Calculated density of states near the Fermi level and Fermi velocity of crystals of the CsCl type

Below are 8 crystals of the CsCl type. Their density of states near the Fermi level and Fermi velocity were calculated using WC as implemented in GPAW. The geometries used here come from an earlier relaxation with PBE. The mean atomic mass column is derived from the formula and is not a result of the runs.

| crystal | mean atomic mass (u) | DOS within 0.2 eV of the Fermi level (states/eV per atom) | mean Fermi velocity (×10⁵ m/s) |
|---|---|---|---|
| PbBi | 208.09 | 0.6 | 11.041 |
| ZnAu | 131.18 | 0.2 | 15.347 |
| CoPt | 127.01 | 1.7 | 2.420 |
| GaSn | 94.22 | 0.5 | 13.604 |
| CoRh | 80.92 | 1.6 | 2.852 |
| GaCo | 64.33 | 0.7 | 2.513 |
| FeNi | 57.27 | 1.6 | 2.411 |
| AlCu | 45.26 | 0.3 | 9.536 |

Of these crystals, CoPt has the highest density of states near the Fermi level, at 1.7 states/eV per atom, whilst ZnAu has the lowest density of states near the Fermi level, at 0.2 states/eV per atom. Crystals with a higher density of states near the Fermi level tend to have a lower Fermi velocity. Compare PbBi and AlCu: 0.6 states/eV per atom against 0.3 states/eV per atom for the density of states near the Fermi level, but 11.041 ×10⁵ m/s against 9.536 ×10⁵ m/s for the Fermi velocity, so the Fermi velocity of PbBi is higher despite its higher density of states near the Fermi level. The mean density of states near the Fermi level is 1.3 states/eV per atom for the 3 crystals that contain cobalt and 0.6 states/eV per atom for the others.